### Worked example: effective hole mass and Poisson's ratio of crystals that contain gallium

For this exercise we calculated the effective hole mass and Poisson's ratio of 17 crystals that contain gallium with PBE+D3(BJ), using GPAW 26.7.0, and collected the results in the table.

| crystal | structure | hole mass (mₑ) | Poisson's ratio |
|---|---|---|---|
| Ga4TeSeS2 | P3m1 | 0.25 | 0.2353 |
| Ga4TeSe3 | P3m1 | 0.15 | 0.2384 |
| Ga2SeS | P-6m2 | 0.30 | 0.2395 |
| Ga2TeSe | P-3m1 | 0.14 | 0.2425 |
| GaInS2 | R3m | 0.30 | 0.2457 |
| GaS | P6_3/mmc | 0.39 | 0.2472 |
| Ga2TeSe | P6_3mc | 0.15 | 0.2485 |
| Ga2TeSe | R3m | 0.19 | 0.2494 |
| Ga4Se3S | P3m1 | 0.26 | 0.2497 |
| GaSe | P6_3/mmc | 0.22 | 0.2505 |
| Ga3InTe2Se2 | P3m1 | 0.15 | 0.2529 |
| Ga3InSe4 | P3m1 | 0.17 | 0.2560 |
| GaInSe2 | P-6m2 | 0.16 | 0.2604 |
| GaInSe2 | P6_3mc | 0.14 | 0.2612 |
| GaInS2 | P-6m2 | 0.35 | 0.2617 |
| GaIn3TeSe3 | P3m1 | 0.11 | 0.2672 |
| GaN | zinc blende | 0.32 | 0.2827 |

The effective hole mass does not follow the Poisson's ratio in any recognisable way in this set.